Crystals of space group R-3: band gap and density

Here we look at 9 crystals of space group R-3. Their band gap and density were calculated in SIESTA with PBE, and the table below shows the results.

| crystal | band gap (eV) | density (g/cm³) |
|---|---|---|
| Li8VO6 | 0.0 | 2.6 |
| LiIrF6 | 0.0 | 5.0 |
| Li2TaNbS6 | 0.0 | 4.2 |
| PdPt3Sb8 | 0.0 | 9.7 |
| LiPF6 | 7.3 | 2.8 |
| PdPtF6 | 0.0 | 6.3 |
| Ba2TaBiO6 | 2.6 | 7.8 |
| Y3ScO6 | 4.6 | 4.7 |
| TiZnO3 | 3.1 | 5.0 |

A plot of the band gap against the density would show the points scattered without a clear trend. Averaged over the 4 crystals that contain lithium, the density comes to 3.6 g/cm³, compared with 6.7 g/cm³ for the rest of the table. Of all the crystals here, PdPt3Sb8 has the highest density (9.7 g/cm³), while Li8VO6 has the lowest (2.6 g/cm³).